## The substitution energy and change in volume per atom of point defects in crystals that contain palladium from calculation

Below are the substitution energy and change in volume per atom of 7 point defects in crystals that contain palladium. They were calculated, not measured. The method was PBE, and the program was the unnamed code.

| crystal | crystal structure | defect | substitution energy (eV) | change in volume (%) |
|---|---|---|---|---|
| Pd2Pt | P-3m1 | Ru-doped, cell of 24 atoms | 0.6 | −0.48 |
| PdPt5Si3 | C2 | Co-doped, cell of 36 atoms | 0.5 | −1.04 |
| La2Au5Pd5 | P-3m1 | Y-doped, cell of 36 atoms | 0.4 | −0.78 |
| NiPdSi2 | Pmn2_1 | Zn-doped, cell of 32 atoms | 0.1 | 0.21 |
| BaSrPd4As4 | C2/m | Si-doped, cell of 30 atoms | −0.1 | −0.67 |
| NiPd5 | P-3m1 | Au-doped, cell of 24 atoms | −0.1 | 0.71 |
| Rb4Ni3Pd3S8 | C2 | Al-doped, cell of 36 atoms | −0.3 | 1.11 |

In most pairs of crystals, the one with the larger change in volume per atom has the lower substitution energy. Ru-doped Pd2Pt does not fit this pattern when set beside Y-doped La2Au5Pd5. Its change in volume per atom is larger, −0.48 % against −0.78 %. Its substitution energy is higher, 0.6 eV against 0.4 eV. No crystal in the table exceeds the change in volume per atom of Al-doped Rb4Ni3Pd3S8, which is 1.11 %. None falls below that of Co-doped PdPt5Si3, which is −1.04 %.